## Point defects in crystals that contain germanium: calculated gap between filled and empty levels and maximum atomic spin moment

Listed here are 15 point defects in crystals that contain germanium together with their gap between filled and empty levels and maximum atomic spin moment, as calculated in VASP at the HSE06 level. All structures used here had previously been relaxed with r2SCAN.

| crystal | crystal structure | defect | gap between filled and empty levels (eV) | max. spin moment of an atom (μB) |
|---|---|---|---|---|
| Ge3N4 | Fd-3m | Mn-doped, cell of 28 atoms | 2.4 | 3.1 |
| Si5GeN8 | Pm | 6.25% C | 2.0 | 0.4 |
| Si3Ge3N8 | Pm | Ge vacancy (site 2 of 3), cell of 27 atoms | 1.6 | 0.7 |
| La2MgGeO6 | R-3 | Bi-doped, cell of 70 atoms | 1.4 | 0.2 |
| TiSi2GeO8 | Immm | P-doped, cell of 36 atoms | 1.1 | 0.4 |
| MgGeP2 | I-42d | Sn-doped, cell of 32 atoms | 0.9 | 0.3 |
| GeNi2O4 | spinel | Br-doped, cell of 28 atoms | 0.7 | 1.7 |
| SiGe3O8 | P2 | In-doped, cell of 24 atoms | 0.6 | 0.3 |
| GeC | zinc blende | C vacancy, cell of 31 atoms | 0.0 | 0.2 |
| InGeSbTe4 | – | Cd-doped, sheet, cell of 28 atoms | 0.0 | 0.1 |
| MgGeO3 | R-3 | Na-doped, cell of 40 atoms | 0.0 | 0.1 |
| GeSb2Te4 | – | 12.5% Pb, sheet | 0.0 | 0.1 |
| In2Ge2O7 | Fd-3m | Ga-doped, cell of 44 atoms | 0.0 | 0.1 |
| Mg2SiGeO6 | R3 | In-doped, cell of 40 atoms | 0.0 | 0.1 |
| Zn4GeSnO8 | F-43m | Zn vacancy, cell of 27 atoms | 0.0 | 0.2 |

Crystals with a larger gap between filled and empty levels generally have a larger maximum atomic spin moment as well, though not without exception. Compare Bi-doped La2MgGeO6 and Br-doped GeNi2O4: the gap between filled and empty levels is larger for Bi-doped La2MgGeO6 (1.4 eV as opposed to 0.7 eV), yet the maximum atomic spin moment of Bi-doped La2MgGeO6 is smaller, at 0.2 μB against 1.7 μB. Splitting the table, the 3 crystals that contain nitrogen give a mean gap between filled and empty levels of 2.0 eV, while the others give 0.4 eV.